The table below lists the density of states near the Fermi level and maximum atomic spin moment of 9 films that contain palladium. All values were calculated with LDA in VASP. The calculations start from structures that were relaxed earlier with PBEsol.

```json
[
  {"crystal": "MnPd(110)", "crystal structure": "CsCl type", "film": "17.4 Å", "DOS within 0.2 eV of the Fermi level (states/eV per atom)": 0.6, "max. spin moment of an atom (μB)": 3.92},
  {"crystal": "CoNiPd(11-20)", "crystal structure": "–", "film": "8 Å, Pd at the surface", "DOS within 0.2 eV of the Fermi level (states/eV per atom)": 1.3, "max. spin moment of an atom (μB)": 1.92},
  {"crystal": "FePdSi4(11-20)", "crystal structure": "R-3m", "film": "3.8 Å", "DOS within 0.2 eV of the Fermi level (states/eV per atom)": 0.6, "max. spin moment of an atom (μB)": 0.51},
  {"crystal": "Ni4Pd2Pt3(001)", "crystal structure": "–", "film": "12 Å, Pd at the surface", "DOS within 0.2 eV of the Fermi level (states/eV per atom)": 1.7, "max. spin moment of an atom (μB)": 0.65},
  {"crystal": "NiPd3(001)", "crystal structure": "C2/c", "film": "6.6 Å", "DOS within 0.2 eV of the Fermi level (states/eV per atom)": 1.9, "max. spin moment of an atom (μB)": 0.96},
  {"crystal": "Co3Ni3Pd2Pt(11-20)", "crystal structure": "–", "film": "8 Å, Pt at the surface", "DOS within 0.2 eV of the Fermi level (states/eV per atom)": 1.4, "max. spin moment of an atom (μB)": 1.93},
  {"crystal": "CoPdGe(100)", "crystal structure": "P4/nmm", "film": "8.9 Å", "DOS within 0.2 eV of the Fermi level (states/eV per atom)": 1.0, "max. spin moment of an atom (μB)": 0.92},
  {"crystal": "Co2Pd7(311)", "crystal structure": "–", "film": "10 Å, Co at the surface", "DOS within 0.2 eV of the Fermi level (states/eV per atom)": 1.6, "max. spin moment of an atom (μB)": 2.07},
  {"crystal": "Th5Mn4Pd6Si10(100)", "crystal structure": "–", "film": "10 Å, Mn at the surface", "DOS within 0.2 eV of the Fermi level (states/eV per atom)": 0.8, "max. spin moment of an atom (μB)": 2.54}
]
```

Among the crystals, 4 contain nickel. Their mean density of states near the Fermi level is 1.6 states/eV per atom, compared with 0.9 states/eV per atom for the remaining ones. In this table, the maximum atomic spin moment and the density of states near the Fermi level show no clear relation to each other.